**Calculated band gaps of crystals that contain oxygen**

Listed below are the band gaps of 16 crystals that contain oxygen, as calculated using LDA and the CP2K code. Structural relaxation had been carried out beforehand using PBE. Only the mean atomic mass is taken directly from the formula rather than from the calculations.

| crystal | structure | band gap (eV) | mean atomic mass (u) |
|---|---|---|---|
| Tl2CO | P3m1 | 0.000 | 109 |
| MnTlO3 | R3c | 0.000 | 61 |
| LaYO3 | Pnma | 4.660 | 55 |
| Ga3In5O12 | P1 | 0.928 | 49 |
| GaInCu2O4 | Pmma | 0.176 | 47 |
| MnSnO3 | R-3 | 0.000 | 44 |
| GeSnO4 | Immm | 0.447 | 43 |
| MgI2O6 | P2_1 | 3.176 | 42 |
| ZnGa2O4 | spinel | 2.154 | 38 |
| LaYAl2O6 | P4/mmm | 2.910 | 38 |
| AlGa2InO6 | R3 | 2.256 | 38 |
| YTiO3 | P3m1 | 0.000 | 37 |
| Ti2GaCuO6 | P4/mmm | 0.000 | 32 |
| Mg3CuO4 | P2/m | 0.000 | 25 |
| Al3GaO6 | R3 | 4.348 | 25 |
| Al2CO | P-6m2 | 1.674 | 20 |

Averaged over the 4 crystals that contain aluminium, the band gap is 2.797 eV, and over the others 0.962 eV. A comparison of the band gap with the mean atomic mass reveals no clear trend for the crystals listed.